Computed maximum atomic spin moment and gap between filled and empty levels of point defects in crystals that contain magnesium

The maximum atomic spin moment and gap between filled and empty levels shown here for 6 point defects in crystals that contain magnesium were obtained by calculation, with r2SCANh as the method and VASP 6.6.1 as the program. The geometry of each crystal comes from an earlier relaxation with PBE.

```
crystal     crystal structure                                                                defect  max. spin moment of an atom (μB)  gap between filled and empty levels (eV)
MgCdTe2                  P3m1                                                              11.1% In                              0.17                                     0.033
MgSiN2                 Pna2_1                                                               12.5% O                              0.24                                     1.408
Mg2Zn3CdO6               P3m1                                             N-doped, cell of 36 atoms                              0.57                                     1.005
MgZnO2                   R-3m  Cu-doped, −1.6% biaxial strain in the (0001) plane, cell of 28 atoms                              0.61                                     0.000
Mg2ZnCdO4                P4mm                                            Cu-doped, cell of 32 atoms                              0.66                                     1.536
Mg3MnTe4                P-4m2                                     Mg interstitial, cell of 33 atoms                              4.39                                     0.903
```

Between the maximum atomic spin moment and the gap between filled and empty levels there is no clear relation in this table.